I ran optB86b-vdW calculations in VASP 6.6.1 for 7 crystals that contain barium and collected their effective electron mass and minimum direct gap in the table below. Before these calculations, all structures had been relaxed with r2SCAN. Mean atomic mass is fixed by the formula, so it is not a result of these calculations.

```json
[
  {"crystal": "BaCaTi2O6", "structure": "P4/mmm", "electron mass (mₑ)": 0.582, "mean atomic mass (u)": 36.91, "minimum direct gap (eV)": 2.037},
  {"crystal": "BaCaHf2O6", "structure": "I-42m", "electron mass (mₑ)": 0.832, "mean atomic mass (u)": 63.04, "minimum direct gap (eV)": 4.166},
  {"crystal": "BaSrTi2O6", "structure": "Cm", "electron mass (mₑ)": 0.780, "mean atomic mass (u)": 41.67, "minimum direct gap (eV)": 2.291},
  {"crystal": "BaHfAl2O6", "structure": "P4/mmm", "electron mass (mₑ)": 0.555, "mean atomic mass (u)": 46.58, "minimum direct gap (eV)": 2.546},
  {"crystal": "BaTiO3", "structure": "P4mm", "electron mass (mₑ)": 0.628, "mean atomic mass (u)": 46.64, "minimum direct gap (eV)": 2.232},
  {"crystal": "Ba2HfTiO6", "structure": "Amm2", "electron mass (mₑ)": 2.793, "mean atomic mass (u)": 59.70, "minimum direct gap (eV)": 3.013},
  {"crystal": "BaSrCu2S2F2", "structure": "P4mm", "electron mass (mₑ)": 0.334, "mean atomic mass (u)": 56.77, "minimum direct gap (eV)": 1.654}
]
```

I find the largest effective electron mass for Ba2HfTiO6, 2.793 mₑ, and the smallest effective electron mass for BaSrCu2S2F2, 0.334 mₑ. The data show a positive link between effective electron mass and minimum direct gap, although some crystals may not follow it. An example against the trend: BaTiO3 has a larger effective electron mass than BaHfAl2O6, 0.628 mₑ compared with 0.555 mₑ, and still a smaller minimum direct gap, 2.232 eV compared with 2.546 eV. Mean effective electron mass: 1.393 mₑ for the 3 crystals that contain hafnium, 0.581 mₑ for the others.